For 6 crystals that contain selenium, the density and net spin moment per atom were calculated at the PBEsol level using VASP 6.6.1. The results are collected in the following table.

<table>
<tr><th>crystal</th><th>structure</th><th>density (g/cm³)</th><th>net moment per atom (μB)</th></tr>
<tr><td>CrCuSe2</td><td>R3m</td><td>6.173</td><td>0.8</td></tr>
<tr><td>MnCr2Se4</td><td>C2/m</td><td>6.059</td><td>0.2</td></tr>
<tr><td>FeSbSe3</td><td>R3c</td><td>6.227</td><td>0.0</td></tr>
<tr><td>VSe</td><td>rock salt</td><td>6.125</td><td>1.4</td></tr>
<tr><td>Mn2SeS</td><td>P3m1</td><td>3.995</td><td>2.5</td></tr>
<tr><td>Mn3HgTe2SeS</td><td>P3m1</td><td>5.576</td><td>1.8</td></tr>
</table>

As a rule, though not without exception, a crystal with a higher density has a smaller net spin moment per atom. The trend does not hold for every pair. CrCuSe2 has the higher density (6.173 g/cm³ against 6.059 g/cm³), yet its net spin moment per atom is larger than that of MnCr2Se4 (0.8 μB against 0.2 μB). With density values of 6.059 g/cm³ and 6.125 g/cm³, MnCr2Se4 and VSe are almost equal in this respect. Their net spin moments per atom, 0.2 μB and 1.4 μB, differ clearly. The largest net spin moment per atom in the table belongs to Mn2SeS, with 2.5 μB. The smallest belongs to FeSbSe3, with 0.0 μB.